# Computed minimum direct gaps for crystals that contain oxygen

Below are minimum direct gaps of 11 crystals that contain oxygen, calculated with G0W0@LDA using ABINIT. The structures were relaxed with PBE beforehand. The mean atomic mass needs no calculation, just the formula.

```
crystal                    minimum direct gap (eV)  mean atomic mass (u)
Cu2O (Pn-3m)                                 1.304                  47.7
NbAlO4 (P-4m2)                               3.632                  30.6
TaAlO4 (Cmmm)                                3.680                  45.3
TaAgO3 (cubic perovskite)                    3.833                  67.4
HfSnO4 (Cmmm)                                3.991                  60.2
KNbO3 (Amm2)                                 4.675                  36.0
BaZrO3 (cubic perovskite)                    5.020                  55.3
SrO (rock salt)                              5.443                  51.8
SrZrO3 (cubic perovskite)                    5.480                  45.4
HfO2 (fluorite)                              5.531                  70.2
CaZrO3 (cubic perovskite)                    5.541                  35.9
```

I see no consistent link between the mean atomic mass and the minimum direct gap in these data. In the series CaZrO3 5.541 eV, SrZrO3 5.480 eV, BaZrO3 5.020 eV, the minimum direct gap decreases with every step down the group.